Table of density and volume per atom: crystals that contain fluorine

The table below lists the density and volume per atom of 14 crystals that contain fluorine, all calculated with SevenNet-l3i5 in SevenNet.

| crystal | structure | density (g/cm³) | volume per atom (Å³) |
|---|---|---|---|
| NaAuF4 | I4/mcm | 5.52 | 14.843 |
| MgFeF4 | Cmmm | 3.62 | 11.954 |
| K2ZnF4 | I4/mmm | 3.20 | 16.276 |
| Y3CF5 | P-62m | 4.79 | 14.402 |
| Hf2Pb2N3F3 | Pmmm | 9.71 | 14.881 |
| CrF3 | R-3c | 3.57 | 12.685 |
| HfNiF6 | Fm-3m | 4.44 | 16.426 |
| CsBe2BO3F2 | R32 | 3.23 | 14.164 |
| Al2Cl5F | I4/mmm | 2.24 | 23.219 |
| CaF2 | fluorite | 3.10 | 13.952 |
| SnPbF4 | R-3m | 6.44 | 17.284 |
| Cs2NaCoF6 | R-3m | 4.44 | 17.271 |
| BeF2 | P3_121 | 2.25 | 11.541 |
| PaNa3F8 | I4/mmm | 4.46 | 14.015 |

The largest volume per atom in the table belongs to Al2Cl5F (23.219 Å³), and the smallest to BeF2 (11.541 Å³). No obvious pattern links the density of these crystals to their volume per atom. Density = mean atomic mass / volume per atom. Taking mass in u and volume in Å³, the factor 1.6605 gives g/cm³. Al2Cl5F and BeF2 have almost the same density (2.24 g/cm³ and 2.25 g/cm³), yet their values of volume per atom differ clearly: 23.219 Å³ against 11.541 Å³.